### Computed density and minimum direct gap for a set of crystals of two elements

Calculated values of density and minimum direct gap are given for 13 crystals of two elements. All calculations were carried out in CP2K at the PBE+D3(BJ) level.

| crystal | structure | density (g/cm³) | minimum direct gap (eV) |
|---|---|---|---|
| CuCl | zinc blende | 4.30 | 0.4 |
| Ba3Pb2 | P4_32_12 | 6.53 | 0.5 |
| InP | zinc blende | 4.70 | 0.5 |
| CdS | NiAs type | 5.82 | 0.6 |
| K2Te3 | Pnma | 4.23 | 0.7 |
| AsI3 | P-31m | 5.05 | 1.9 |
| CdI2 | P-3m1 | 5.61 | 2.4 |
| SiC | P3m1 | 3.13 | 2.5 |
| MgO | Pm-3n | 2.22 | 2.8 |
| GeO2 | Ima2 | 3.05 | 3.6 |
| KBr | rock salt | 2.76 | 4.4 |
| Al2O3 | Cmcm | 4.12 | 4.4 |
| SrF2 | fluorite | 4.16 | 6.9 |

The highest density in the table is found for Ba3Pb2 (6.53 g/cm³), the lowest for MgO (2.22 g/cm³). Crystals with a larger minimum direct gap tend to have a lower density. Against this tendency, the density of SrF2 (4.16 g/cm³) is higher than that of MgO (2.22 g/cm³), even though the minimum direct gap of SrF2 (6.9 eV) is larger than that of MgO (2.8 eV). Another exception is given by CdS and CuCl. Although the minimum direct gap of CdS is larger than that of CuCl (0.6 eV against 0.4 eV), the density of CdS is higher (5.82 g/cm³ against 4.30 g/cm³). Averaged over the 3 crystals that contain oxygen, the density is 3.13 g/cm³. For the other crystals the average is 4.63 g/cm³.